The values below are elastic constant C44, elastic constant C12 and Young's modulus of 9 crystals that contain germanium, computed with rigid-ion Morse as implemented in LAMMPS 22 Jul 2025.

| crystal | C44 (GPa) | C12 (GPa) | Young's modulus (GPa) |
|---|---|---|---|
| BaSr2Ge3O9 (P4/mmm) | 157 | 161.3 | 264.9 |
| CaGeO3 (cubic perovskite) | 156 | 155.6 | 313.3 |
| BaCaGe2O6 (P4/mmm) | 149 | 171.2 | 262.8 |
| GeSnO4 (P-42_1m) | 140 | 189.2 | 351.1 |
| Ba2Zr2Ge3O12 (R-3) | 65 | 147.1 | 147.5 |
| MgGeO3 (R-3) | 64 | 145.8 | 235.9 |
| Mg4SiGeO8 (P3m1) | 59 | 80.9 | 128.7 |
| Mg2Zn2GeSn3O12 (R3) | 47 | 124.7 | 177.6 |
| ZrGeO4 (I4_1/amd) | 47 | 164.9 | 199.1 |

- In this table, elastic constant C12 and Young's modulus tend to rise together.
- BaCaGe2O6 has a higher elastic constant C12 than CaGeO3 (171.2 GPa against 155.6 GPa), yet its Young's modulus is lower: 262.8 GPa against 313.3 GPa.
- Of all entries, GeSnO4 has the highest Young's modulus, 351.1 GPa, and Mg4SiGeO8 the lowest, 128.7 GPa.